Below you'll find the band gap, electron affinity and ionisation energy of 6 films that contain germanium. Everything was calculated in VASP at the rVV10 level. The atomic positions and cells were relaxed with PBE first.

\begin{tabular}{lrrrrr}
\hline
crystal & crystal structure & film & band gap (eV) & electron affinity (eV) & ionisation energy (eV) \\
\hline
SiGe(010) & Pmm2 & 13.9 Å, H-capped & 0.947 & 3.7 & 4.6 \\
Si2GeN4(010) & P2\_1/m & 7.5 Å & 0.891 & 5.1 & 6.0 \\
NaGeN(11-20) & P6\_3mc & 9.3 Å & 0.884 & 2.4 & 3.3 \\
Sc2GeTe2Se2(100) & Imm2 & 8.6 Å & 0.541 & 4.2 & 4.7 \\
Sc2GeTe3Se(010) & Imm2 & 8.8 Å & 0.513 & 4.2 & 4.7 \\
ZnGeN2(11-20) & R3m & 9.7 Å & 0.226 & 5.3 & 5.6 \\
\hline
\end{tabular}

Of all the crystals listed, Si2GeN4(010) comes out with the highest ionisation energy, 6.0 eV, while NaGeN(11-20) has the lowest, 3.3 eV. In most cases, a crystal with a higher ionisation energy also has a larger electron affinity. One exception is Si2GeN4(010) against ZnGeN2(11-20): Si2GeN4(010) has the higher ionisation energy (6.0 eV versus 5.6 eV), but its electron affinity is smaller, 5.1 eV versus 5.3 eV.